Point defects in crystals that contain tantalum: defect formation energy, outward shift of the neighbours and maximum shift of a host atom

For 7 point defects in crystals that contain tantalum, defect formation energy, outward shift of the neighbours and maximum shift of a host atom were calculated with r2SCAN, using the unnamed code. The results are collected below.

| crystal | crystal structure | defect | defect formation energy (eV) | mean outward shift of neighbours (Å) | max. shift of a host atom (Å) |
|---|---|---|---|---|---|
| TaCu3Se4 | P-43m | Cu-on-Ta antisite, cell of 32 atoms | 4.296 | -0.04 | 0.06 |
| Ba3MgTaNbO9 | P3m1 | Ba vacancy (site 2 of 3), cell of 29 atoms | 9.878 | 0.03 | 0.09 |
| Ta2NbN3 | R32 | Ta vacancy, cell of 23 atoms | 3.728 | 0.12 | 0.12 |
| HfTa2Nb2C5 | Cm | C vacancy (site 5 of 5), cell of 29 atoms | 0.927 | 0.08 | 0.13 |
| Ti2TaVSi4 | Pmm2 | Ta-on-V antisite, cell of 32 atoms | 0.069 | 0.07 | 0.14 |
| Ta5NbN6 | Cm | Ta vacancy (site 3 of 4), cell of 23 atoms | 4.448 | 0.11 | 0.18 |
| ZrHfTaSe6 | – | Se vacancy (next to 2 Hf and 1 Ta), sheet, cell of 26 atoms | 3.263 | 0.35 | 0.44 |

No crystal in the table exceeds the outward shift of the neighbours of the Se vacancy in ZrHfTaSe6, 0.35 Å, and none falls below that of the Cu-on-Ta antisite in TaCu3Se4, -0.04 Å. Crystals with larger maximum shifts of a host atom mostly have larger outward shifts of the neighbours as well. The trend does not always hold. The Ta-on-V antisite in Ti2TaVSi4 has a larger maximum shift of a host atom than the Ta vacancy in Ta2NbN3 (0.14 Å against 0.12 Å), yet its outward shift of the neighbours is smaller: 0.07 Å compared with 0.12 Å.

The defects are neutral, and their energies are for atoms exchanged with the pure elements.